We calculated the minimum direct gap, density and mean nearest-neighbour distance of 10 crystals that contain cobalt with WC, using GPAW. The results are given in the table.

| crystal | structure | minimum direct gap (eV) | density (g/cm³) | mean nearest-neighbour distance (Å) |
|---|---|---|---|---|
| CaCo2S4 | spinel | 0.9 | 3.796 | 2.3289 |
| CaCo2O4 | spinel | 1.0 | 4.955 | 1.9644 |
| LiCoO2 | R-3m | 1.1 | 5.043 | 1.9627 |
| NaCoO2 | R-3m | 1.0 | 5.049 | 2.0297 |
| CaCo2Se4 | spinel | 0.6 | 5.379 | 2.4573 |
| ZrCoP | half-Heusler | 2.0 | 6.681 | 2.4452 |
| TiCoSb | half-Heusler | 1.8 | 7.683 | 2.5221 |
| ZrCoAs | half-Heusler | 2.0 | 7.753 | 2.5017 |
| ZrCoSb | half-Heusler | 1.8 | 8.254 | 2.6093 |
| ZrCoBi | half-Heusler | 1.7 | 10.277 | 2.6612 |

The mean nearest-neighbour distance tends to be larger in crystals whose density is higher. For LiCoO2 and CaCo2S4 the order is not as expected. LiCoO2 has a higher density (5.043 g/cm³ against 3.796 g/cm³) and a smaller mean nearest-neighbour distance (1.9627 Å against 2.3289 Å). Down the group, the mean nearest-neighbour distance rises at each step: CaCo2O4 1.9644 Å, CaCo2S4 2.3289 Å, CaCo2Se4 2.4573 Å.